For 10 crystals of space group P4/nmm, density of states near the Fermi level, volume per atom and Fermi velocity were computed at the r2SCAN level using the unnamed plane-wave code and are summarized in the table. The mean atomic mass column is obtained from composition alone, not from the calculations.

\begin{tabular}{lrrrr}
\hline
crystal & DOS within 0.2 eV of the Fermi level (states/eV per atom) & volume per atom (Å³) & mean Fermi velocity (×10⁵ m/s) & mean atomic mass (u) \\
\hline
TaNb & 1.314 & 18.034 & 5.347 & 136.9 \\
AlAg & 0.364 & 16.506 & 9.036 & 67.4 \\
TiNi & 1.178 & 13.451 & 2.246 & 53.3 \\
AlCu & 0.229 & 13.262 & 9.336 & 45.3 \\
NiRu & 1.273 & 12.080 & 3.605 & 79.9 \\
CrAl & 0.423 & 12.862 & 4.087 & 39.5 \\
MgAu & 0.337 & 18.381 & 9.698 & 110.6 \\
InCu & 0.368 & 17.902 & 11.690 & 89.2 \\
RhRu & 1.017 & 13.617 & 5.701 & 102.0 \\
WMo & 0.460 & 15.776 & 5.561 & 139.9 \\
\hline
\end{tabular}

- Crystals with a higher mean atomic mass tend to have a larger volume per atom.
- NiRu deviates from this trend: its mean atomic mass (79.9 u) exceeds that of TiNi (53.3 u), yet its volume per atom (12.080 Å³) is smaller than that of TiNi (13.451 Å³).
- A further deviation occurs for RhRu and AlAg. With mean atomic mass values of 102.0 u and 67.4 u, RhRu has the higher mean atomic mass, yet its volume per atom (13.617 Å³) is smaller than that of AlAg (16.506 Å³).
- The volume per atom of MgAu, 18.381 Å³, is the maximum of the set. The minimum, 12.080 Å³, belongs to NiRu.